The 13 crystals of three elements in the table below are compared by their density and mean nearest-neighbour distance. Every entry is a calculated value, obtained with r2SCAN as implemented in the unnamed code.

| crystal | density (g/cm³) | mean nearest-neighbour distance (Å) |
|---|---|---|
| TaNbC2 (Fd-3m) | 11.05 | 2.23 |
| Lu3ZrSe4 (Pm-3m) | 8.92 | 2.79 |
| ThRhSi3 (I4mm) | 7.93 | 2.52 |
| Si2Pb3C (I-4m2) | 7.33 | 2.53 |
| InAgSe2 (R-3m) | 7.00 | 2.81 |
| Ga2InN3 (P3m1) | 6.44 | 1.98 |
| GeSn2C (Pmn2_1) | 6.18 | 2.30 |
| In2SbP (R3m) | 5.23 | 2.63 |
| CaZrN2 (R-3m) | 4.98 | 2.32 |
| CaHgBr3 (R3c) | 4.83 | 2.94 |
| Si2Ge3Sn (Cmc2_1) | 4.64 | 2.44 |
| Zr2Si3Ge5 (I-4m2) | 4.30 | 2.47 |
| TiSiO4 (Pmma) | 1.91 | 1.67 |

Within this set, density and mean nearest-neighbour distance vary without an evident link. Of all the entries, CaHgBr3 shows the largest mean nearest-neighbour distance and TiSiO4 the smallest: 2.94 Å against 1.67 Å.